### Crystals with the rutile structure: minimum direct gap, volume per atom and lattice parameter c

We calculate the minimum direct gap, volume per atom and lattice parameter c of 15 crystals with the rutile structure with PBEsol, running GPAW, and collect the results in this table.

```
crystal  minimum direct gap (eV)  volume per atom (Å³)  c (Å)
TiO2                        1.86                 10.38   2.95
NiF2                        1.15                 10.90   3.04
MgF2                        6.93                 11.00   3.06
CoF2                        0.32                 11.42   3.17
ZnF2                        3.38                 11.61   3.13
HfO2                        3.83                 12.55   3.22
ZrO2                        3.61                 12.63   3.23
MnF2                        1.98                 13.06   3.29
PbO2                        1.09                 14.08   3.40
HgH2                        2.56                 14.59   3.35
CaH2                        2.57                 15.17   3.65
CdF2                        2.71                 15.18   3.50
CeO2                        2.20                 15.54   3.61
BaH2                        1.58                 24.16   4.36
CdCl2                       2.48                 24.71   3.89
```

The volume per atom and the lattice parameter c tend to rise together: a larger volume per atom usually comes with a larger lattice parameter c. The tendency does not hold for ZnF2 and CoF2. Although ZnF2 has a larger volume per atom (11.61 Å³, against 11.42 Å³ for CoF2), its lattice parameter c of 3.13 Å is smaller than the 3.17 Å of CoF2. The series TiO2 10.38 Å³, ZrO2 12.63 Å³, HfO2 12.55 Å³, in which one element descends its group, shows no consistent rise or fall in the volume per atom. The volume per atom ranges from 10.38 Å³ for TiO2 to 24.71 Å³ for CdCl2. The mean volume per atom is 17.97 Å³ among the 3 crystals that contain hydrogen and 13.59 Å³ among the others.